**Ionisation energy and band gap of films with (110) faces that contain hydrogen**

Each row is one of 10 films with (110) faces that contain hydrogen. The columns give the ionisation energy and band gap. These were calculated in VASP 6.6.1 with HSE06. Relaxation of the structures was done earlier, with PBEsol.

| crystal | crystal structure | film | ionisation energy (eV) | band gap (eV) |
|---|---|---|---|---|
| CaH2(110) | fluorite | 5.7 Å | 3.7 | 2.5 |
| Ba2PtH6(110) | Cmce | 8.2 Å | 4.4 | 3.0 |
| KH(110) | rock salt | 15.9 Å | 4.1 | 3.3 |
| YbH2(110) | Pnma | 8.9 Å | 5.5 | 3.9 |
| LiH(110) | rock salt | 14.1 Å | 5.0 | 4.0 |
| LiTeH(110) | Pmc2_1 | 3.7 Å | 5.9 | 4.0 |
| NaHO(110) | P2_1/m | 9.4 Å | 5.5 | 4.3 |
| CaHF(110) | half-Heusler | 11.5 Å | 5.7 | 4.8 |
| LiAlH4(110) | P-43m | 8.5 Å | 7.5 | 4.9 |
| Mg3HF5(110) | – | 10 Å, H at the surface | 6.6 | 4.9 |

Crystals with a larger band gap mostly have a higher ionisation energy. One exception is LiH(110). It has a larger band gap than YbH2(110) (4.0 eV against 3.9 eV), but a lower ionisation energy (5.0 eV against 5.5 eV). Mean ionisation energy of the 3 crystals that contain lithium: 6.1 eV. Mean ionisation energy of the others: 5.1 eV.